## Debye temperature, isotopically pure lattice thermal conductivity at 300 K and Poisson's ratio of crystals of two elements

Below you find the Debye temperature, isotopically pure lattice thermal conductivity at 300 K and Poisson's ratio of 16 crystals of two elements. None of these values were measured. They were calculated with PBEsol in VASP 6.6.1.

```
crystal,structure,elastic Debye temperature (K),"lattice thermal conductivity at 300 K, single isotopes (W/(m K))",Poisson's ratio
GeTe,R3m,253,4.0,0.200
FeP2,Pnnm,795,81.1,0.177
Si7Ge,Pmm2,567,55.6,0.227
FeSi,P2_13,718,24.1,0.243
SiC7,P-43m,1723,305.6,0.130
Li3Bi,Fm-3m,264,2.5,0.191
NaBr,rock salt,218,3.0,0.263
CaTe,rock salt,250,10.6,0.241
FeAs2,Pnnm,534,38.3,0.194
TeO3,R-3c,577,50.7,0.120
AlN,R3m,919,207.7,0.252
CdF2,fluorite,318,4.2,0.368
Si7Ge,I-42m,567,53.0,0.227
K2S,antifluorite,241,3.8,0.285
BaS,rock salt,253,7.3,0.265
BaS3,P-42_1m,289,1.9,0.239
```

The Debye temperature and the isotopically pure lattice thermal conductivity at 300 K tend to move together. Where the Debye temperature is higher, the isotopically pure lattice thermal conductivity at 300 K is usually higher too. A few crystals may not follow this. Not every crystal follows this trend. Compare BaS3 with CaTe. BaS3 has the higher Debye temperature of the two, 289 K against 250 K. Yet its isotopically pure lattice thermal conductivity at 300 K is lower, 1.9 W/(m K) against 10.6 W/(m K). Let us compare averages. The 4 crystals that contain silicon have a mean isotopically pure lattice thermal conductivity at 300 K of 109.6 W/(m K). The rest have a mean isotopically pure lattice thermal conductivity at 300 K of 34.6 W/(m K).